**Comparing surface energy and mean nearest-neighbour distance across films with (100) faces**

For 10 films with (100) faces, we worked out the surface energy and mean nearest-neighbour distance. The method was PET-MAD-S 1.6, and the program was UPET. The table shows the values.

```
crystal        crystal structure    film  surface energy (J/m²)  mean nearest-neighbour distance (Å)
As2Te3(100)                 C2/m  20.9 Å                  0.086                                2.680
InCl(100)                   Cmcm   4.3 Å                  0.130                                2.843
NaZnSb(100)               P4/nmm  11.0 Å                  0.451                                2.835
In(100)                   I4/mmm   5.0 Å                  0.480                                3.298
Li2Mg(100)                  Cmcm  12.2 Å                  0.591                                2.904
Al4GaSb5(100)               Imm2   6.5 Å                  0.658                                2.650
Si2Ge3C(100)                Imm2   3.6 Å                  0.965                                2.000
Zr2HfN3(100)                C2/m   6.9 Å                  1.446                                2.216
TiSi(100)                   Cmmm   7.2 Å                  1.734                                2.615
Nb2W2Mo(100)                C2/m   6.6 Å                  3.530                                2.617
```

The highest surface energy belongs to Nb2W2Mo(100), with 3.530 J/m². The lowest surface energy belongs to As2Te3(100), with 0.086 J/m². Crystals with a higher surface energy mostly have a smaller mean nearest-neighbour distance. This is a trend, not a strict rule. In(100) and As2Te3(100) go against this trend. The surface energy of In(100) is higher (0.480 J/m² against 0.086 J/m²). But its mean nearest-neighbour distance is larger (3.298 Å against 2.680 Å). One more exception is Nb2W2Mo(100) compared with Si2Ge3C(100). Its surface energy is higher, 3.530 J/m² against 0.965 J/m². Its mean nearest-neighbour distance is larger, 2.617 Å against 2.000 Å.